### Results for carbon-doped crystals: change in volume per atom and distance to the site's neighbours

The table below lists the change in volume per atom and distance to the site's neighbours of 7 carbon-doped crystals, all calculated with PET-MAD-S 1.6 in UPET 0.3.1.

| crystal | crystal structure | defect | change in volume (%) | mean distance to neighbours (Å) |
|---|---|---|---|---|
| SiO2 | P4_12_12 | C-doped, cell of 48 atoms | −6.0 | 1.39 |
| Sn | diamond | C-doped, cell of 32 atoms | −5.0 | 2.29 |
| NbB | Cmcm | C-doped, cell of 28 atoms | −0.8 | 1.87 |
| W4MoN5 | P-6m2 | C-doped, cell of 40 atoms | 0.3 | 2.18 |
| Zr2HfTiN4 | P2/m | C-doped, cell of 32 atoms | 0.6 | 2.23 |
| Sc3GaN4 | R-3m | C-doped, cell of 32 atoms | 0.8 | 2.17 |
| InAlN2 | Cm | C-doped, cell of 32 atoms | 0.8 | 2.06 |

- The distance to the site's neighbours ranges from 1.39 Å for C-doped SiO2 up to 2.29 Å for C-doped Sn.
- The distance to the site's neighbours and the change in volume per atom show no obvious trend against each other in this set.
- Crystals that contain nitrogen (4 of them) have a mean distance to the site's neighbours of 2.16 Å, compared with 1.85 Å for the others.